We ran HSE06@PBE calculations in GPAW for 12 films with (001) faces. The table shows the resulting ionisation energy, electron affinity and band gap. Before the calculations, the structures were relaxed with PBE.

```
crystal         crystal structure                    film  ionisation energy (eV)  electron affinity (eV)  band gap (eV)
KNaSe(001)                   Pnma                   8.8 Å                    3.98                    1.41          2.571
BaAg2SnS4(001)               I222                   8.3 Å                    6.04                    3.74          2.301
SnS2(001)                   Fd-3m                   5.3 Å                    6.65                    4.57          2.083
KF(001)                 rock salt                   8.1 Å                    7.80                    0.71          7.084
CdAs(001)                    Pbca                   8.2 Å                    4.93                    3.74          1.184
YN(001)                 rock salt                  12.3 Å                    3.95                    2.60          1.346
RbF(001)                rock salt                   8.6 Å                    7.46                    0.72          6.742
SrSnO3(001)                  Pnma                   5.8 Å                    6.58                    3.07          3.503
ZrO2(001)                       –  14 Å, O at the surface                    7.14                    2.10          5.038
PbTe(001)               rock salt                  16.4 Å                    4.85                    3.63          1.217
CsGaS2(001)                  C2/c                   8.3 Å                    6.00                    2.39          3.609
Si(001)                   diamond         8.2 Å, H-capped                    5.52                    3.36          2.164
```

Where the electron affinity is larger, the band gap is usually smaller. Compare BaAg2SnS4(001) and YN(001). BaAg2SnS4(001) has a larger electron affinity (3.74 eV, against 2.60 eV for YN(001)), but a larger band gap (2.301 eV, against 1.346 eV). In electron affinity, KF(001) sits at the bottom with 0.71 eV. SnS2(001) sits at the top with 4.57 eV. Of the crystals, 3 contain tin. Their mean electron affinity is 3.79 eV, against 2.30 eV for the others.